This brief covers 9 crystals of space group Cm. The minimum direct gaps in the table come from my revPBE calculations in GPAW 26.7.0. The geometries come from an earlier relaxation with r2SCAN. Mean atomic masses come from the chemical formulas and are not part of the computed results.

\begin{tabular}{lrr}
\hline
crystal & mean atomic mass (u) & minimum direct gap (eV) \\
\hline
Al4AsP3 & 34.47 & 1.8 \\
HfSi2Ge4SnO16 & 37.49 & 2.0 \\
Y3Sc4N7 & 38.90 & 0.8 \\
Al5SbAs3P & 51.24 & 1.2 \\
Ti2SnPb3O9 & 65.34 & 2.7 \\
Ga5SbAs3P & 72.61 & 0.5 \\
AlGaIn2As4 & 78.25 & 0.3 \\
Hf2SnPb3O9 & 82.75 & 3.1 \\
Al4InSb5 & 83.15 & 1.1 \\
\hline
\end{tabular}

In this table, the minimum direct gap and the mean atomic mass show no clear relation. Of all entries, Hf2SnPb3O9 shows the largest minimum direct gap, 3.1 eV. At the other end is AlGaIn2As4, with 0.3 eV. The crystals that contain oxygen, 3 in number, average 2.6 eV in minimum direct gap, while the rest average 1.0 eV.